## Electron affinity, minimum direct gap and ionisation energy of films that contain nitrogen, calculated values

I computed the electron affinity, minimum direct gap and ionisation energy for 9 films that contain nitrogen with RPBE, using SIESTA 5.4.2, and collect the results in the following table. I took the crystal structures from earlier relaxations with PBEsol.

| crystal | crystal structure | film | electron affinity (eV) | minimum direct gap (eV) | ionisation energy (eV) |
|---|---|---|---|---|---|
| YScN2(010) | C2/m | 5.0 Å | 2.188 | 0.324 | 2.427 |
| YSc2InN4(100) | I-4m2 | 6.9 Å | 2.334 | 0.951 | 3.285 |
| Sc2AlN3(010) | C2/c | 9.3 Å | 2.863 | 1.246 | 3.697 |
| ScInN2(010) | Pna2_1 | 7.0 Å | 2.308 | 1.952 | 3.987 |
| GaInN2(11-20) | P3m1 | 10.1 Å | 4.172 | 0.917 | 5.084 |
| AlN(110) | zinc blende | 7.7 Å | 2.861 | 2.649 | 5.319 |
| Si3N4(0001) | P6_3/m | 4.4 Å | 4.463 | 1.316 | 5.690 |
| Sn3N4(0001) | P6_3/m | 3.4 Å | 4.358 | 1.538 | 5.770 |
| BN(110) | zinc blende | 14.0 Å | 4.024 | 2.993 | 6.560 |

Crystals with a higher ionisation energy mostly have a larger minimum direct gap as well. Not every pair follows this. For GaInN2(11-20) the ionisation energy is 5.084 eV and for Sc2AlN3(010) it is 3.697 eV, so GaInN2(11-20) has the higher ionisation energy, yet the minimum direct gap of GaInN2(11-20), 0.917 eV, is smaller than that of Sc2AlN3(010), 1.246 eV. I average the minimum direct gap separately: 1.118 eV for the 4 crystals that contain scandium, and 1.883 eV for the rest.